The table gives net spin moment per atom and degree of spin polarisation near the Fermi level for 9 crystals of space group P4/mmm, calculated with LDA in FLEUR MaX-R8.1. All calculations use structures relaxed with PBE.

```
crystal,net moment per atom (μB),degree of spin polarisation (%)
Fe6SiGe,1.487,52.8
Co2NiAg,0.990,80.1
NdSn2Pb,0.903,86.7
CoNiPd2,0.817,79.2
Mn5Pt2Re,0.315,11.8
AlCoCu2,0.288,52.7
HfVN2,0.085,14.4
YCoPb5,0.068,18.4
Ca2NbVO6,0.050,11.1
```

Broadly, net spin moment per atom rises with degree of spin polarisation near the Fermi level. The tendency fails for NdSn2Pb and Fe6SiGe: degree of spin polarisation near the Fermi level 86.7 % against 52.8 %, net spin moment per atom 0.903 μB against 1.487 μB. The crystal with the higher degree of spin polarisation near the Fermi level, NdSn2Pb, has the smaller net spin moment per atom. At the ends of the net spin moment per atom range stand Ca2NbVO6, with 0.050 μB, and Fe6SiGe, with 1.487 μB. Fe6SiGe and AlCoCu2 match in degree of spin polarisation near the Fermi level (52.8 % against 52.7 %) but not in net spin moment per atom (1.487 μB against 0.288 μB).